The table lists the volume per atom, entropy at 298 K, elastic constant C13 and heat capacity at 300 K of 6 crystals of space group R3m, all calculated with PBEsol in VASP.

| crystal | volume per atom (Å³) | entropy at 298 K (J/(K·mol of atoms)) | C13 (GPa) | isobaric heat capacity at 300 K (J/(K·mol of atoms)) |
|---|---|---|---|---|
| GaIn3As3P | 26.2 | 36.22 | 35 | 23.5 |
| Al4SbP3 | 22.5 | 26.10 | 42 | 21.4 |
| Rb2IBrO6 | 17.9 | 31.67 | 13 | 22.1 |
| HfNbC | 14.8 | 24.48 | 113 | 20.6 |
| TiNbC | 13.3 | 19.77 | 115 | 19.8 |
| NiS | 13.2 | 25.04 | 98 | 22.8 |

GaIn3As3P reaches the largest volume per atom in the table (26.2 Å³), while NiS has the smallest (13.2 Å³). The table shows a tendency for the volume per atom to rise along with the entropy at 298 K. Rb2IBrO6 and Al4SbP3 go against this tendency. Rb2IBrO6 has the higher entropy at 298 K (31.67 J/(K·mol of atoms) against 26.10 J/(K·mol of atoms)), yet its volume per atom, 17.9 Å³, is smaller than that of Al4SbP3, 22.5 Å³.